# Calculated refractive index and formation energy for crystals that contain aluminium

This brief covers 10 crystals that contain aluminium. Their refractive index and formation energy were calculated with PBE, run in VASP. Mean atomic masses are taken from the formulae, not from the calculations.

| crystal | structure | long-wavelength refractive index | mean atomic mass (u) | formation energy (eV/atom) |
|---|---|---|---|---|
| Al2InN3 | Immm | 2.57 | 35.1 | -0.540 |
| Al2GaP3 | Cmc2_1 | 2.98 | 36.1 | -0.553 |
| AlGa2N3 | Cmc2_1 | 2.32 | 34.7 | -0.780 |
| YAl2GaN4 | P3m1 | 2.44 | 33.6 | -1.036 |
| AlB2N3 | Imm2 | 2.19 | 15.1 | -1.046 |
| YAl5N6 | R32 | 2.32 | 25.7 | -1.238 |
| K2ZrAl2O6 | R-3m | 1.80 | 29.0 | -2.578 |
| ScAlMgO4 | R3m | 1.91 | 22.9 | -3.111 |
| LuScAl2O6 | P-3m1 | 1.99 | 37.0 | -3.296 |
| AlF3 | ReO3 type | 1.38 | 21.0 | -3.540 |

On the whole, the refractive index rises with the formation energy. K2ZrAl2O6 and LuScAl2O6 run against this: K2ZrAl2O6 has the higher formation energy (-2.578 eV/atom against -3.296 eV/atom), yet its refractive index is lower, 1.80 against 1.99. Of the entries, 3 contain gallium. Their mean refractive index is 2.58, compared with 2.02 for the others.